Minimum direct gaps of crystals that contain indium

For 13 crystals that contain indium, the table gives the minimum direct gaps as calculated with PBE in Quantum ESPRESSO. The geometries come from an earlier relaxation with PBEsol. Mean atomic masses are obtained from the formulas, independently of any calculation.

```
crystal,structure,mean atomic mass (u),minimum direct gap (eV)
AlIn4BN6,P3m1,48.43,0.2
YAl2Ga2InSb6,Cm,93.97,0.3
AlInAsP,P3m1,61.92,0.8
LaIn2N3,P-3m1,68.43,1.0
In2Se3,P6_1,93.31,1.1
GaInP2,I-42d,61.62,1.2
YSc2In2N5,Immm,47.85,1.3
Ga3InP4,P-4m2,55.99,1.4
LaScIn2O6,P-6m2,50.95,1.6
Sc2InN3,Immm,41.13,1.7
Al2GaInN4,Pmm2,36.82,1.8
GaInO3,R-3,46.51,2.0
InBiC3N6,R3c,40.35,2.8
```

Highest value of minimum direct gap: InBiC3N6, 2.8 eV. Lowest value: AlIn4BN6, 0.2 eV. Crystals with a larger minimum direct gap mostly have a lower mean atomic mass. In2Se3 and AlIn4BN6 run against this tendency. In2Se3 has the larger minimum direct gap, 1.1 eV against 0.2 eV, but its mean atomic mass, 93.31 u, is higher than the 48.43 u of AlIn4BN6. The same deviation also occurs for LaScIn2O6 and YSc2In2N5. With 1.6 eV, LaScIn2O6 has the larger minimum direct gap of the two (YSc2In2N5: 1.3 eV), yet its mean atomic mass of 50.95 u is higher than the 47.85 u of YSc2In2N5. The 4 crystals that contain aluminium have a mean minimum direct gap of 0.8 eV. The others have a mean of 1.6 eV.